Calculations with WC in GPAW 26.7.0 yield the shear modulus, Fermi velocity, Poisson's ratio and longitudinal speed of sound for 7 elemental crystals. These values make up the table.

```
crystal,shear modulus (GPa),mean Fermi velocity (×10⁵ m/s),Poisson's ratio,longitudinal speed of sound (km/s)
Ru (fcc),199.78,7.0,0.2503,6.93
Rh (fcc),165.31,6.0,0.2575,6.38
Ta (bcc),69.87,6.1,0.3487,4.22
Pt (fcc),67.96,4.2,0.3862,4.15
Hf (fcc),46.97,4.7,0.3127,3.56
Nb (bcc),27.62,5.7,0.4277,4.98
Sc (fcc),24.49,2.7,0.3037,5.24
```

At 199.78 GPa, the shear modulus of Ru is the highest in the table. At the other end stands Sc, with 24.49 GPa. Crystals with a higher shear modulus tend to have a higher Fermi velocity as well. One exception is Pt. Its shear modulus of 67.96 GPa exceeds the 27.62 GPa of Nb, but its Fermi velocity (4.2 ×10⁵ m/s) is lower than that of Nb (5.7 ×10⁵ m/s).